I run PET-OMat-S calculations in UPET for 6 crystals that contain palladium, and the table shows the resulting minimum optical phonon frequency and elastic constant C13.

```json
[
  {"crystal": "PdPtSi", "structure": "P-62m", "min. optical phonon at Γ (cm⁻¹)": 42.6, "C13 (GPa)": 153.2},
  {"crystal": "Mn2CoPd", "structure": "P4/mmm", "min. optical phonon at Γ (cm⁻¹)": 151.2, "C13 (GPa)": 124.9},
  {"crystal": "CaZrPd6B", "structure": "P4mm", "min. optical phonon at Γ (cm⁻¹)": 67.7, "C13 (GPa)": 122.0},
  {"crystal": "InNiAgPd", "structure": "P3m1", "min. optical phonon at Γ (cm⁻¹)": 65.5, "C13 (GPa)": 93.8},
  {"crystal": "InAu3Pd", "structure": "P3m1", "min. optical phonon at Γ (cm⁻¹)": 32.6, "C13 (GPa)": 85.2},
  {"crystal": "LiAl2CuPd4", "structure": "R-3m", "min. optical phonon at Γ (cm⁻¹)": 95.2, "C13 (GPa)": 84.7}
]
```

InAu3Pd has the lowest minimum optical phonon frequency, 32.6 cm⁻¹, and Mn2CoPd the highest, 151.2 cm⁻¹. Between the elastic constant C13 and the minimum optical phonon frequency, this table shows no clear relation. InAu3Pd has a minimum optical phonon frequency of 32.6 cm⁻¹ and LiAl2CuPd4 one of 95.2 cm⁻¹, although their elastic constant C13 is almost the same (85.2 GPa and 84.7 GPa).